Using PW91 in SIESTA, we computed the densities of 17 crystals of two elements. The table summarizes these results. The mean atomic mass column requires no calculation. The formula alone determines it.

| crystal | structure | mean atomic mass (u) | density (g/cm³) |
|---|---|---|---|
| AlP | wurtzite | 28.98 | 2.3 |
| NaCl | CsCl type | 29.22 | 2.3 |
| LiTi | P4/nmm | 27.40 | 2.5 |
| K3Bi | P6_3/mmc | 81.57 | 3.0 |
| GaAs | zinc blende | 72.32 | 5.0 |
| YB2 | P6/mmm | 36.84 | 5.0 |
| YSb | rock salt | 105.33 | 5.9 |
| Al3Pd2 | P-3m1 | 58.76 | 5.9 |
| CoSi | P2_13 | 43.51 | 6.6 |
| RuSi | R-3m | 64.58 | 8.0 |
| Ni5Ge3 | C2/c | 63.92 | 8.4 |
| LuS | rock salt | 103.52 | 8.8 |
| LiHg | CsCl type | 103.77 | 9.9 |
| TiRh3 | Cu3Au type | 89.15 | 10.4 |
| IrMo | Pmma | 144.09 | 16.0 |
| PtRh | P4/nmm | 149.00 | 16.6 |
| Au5Bi | R32 | 198.97 | 16.8 |

In most cases, the crystals with a higher mean atomic mass also have a higher density. K3Bi and CoSi form an exception. K3Bi leads in mean atomic mass, with 81.57 u against 43.51 u. Its density is lower nonetheless, with 3.0 g/cm³ against 6.6 g/cm³. The lower density of K3Bi compared with CoSi arises from the room its atoms take up. Its volume per atom is 45.72 Å³, compared with 10.98 Å³ for CoSi. This outweighs the heavier atoms of K3Bi, since density is the ratio of mass to volume.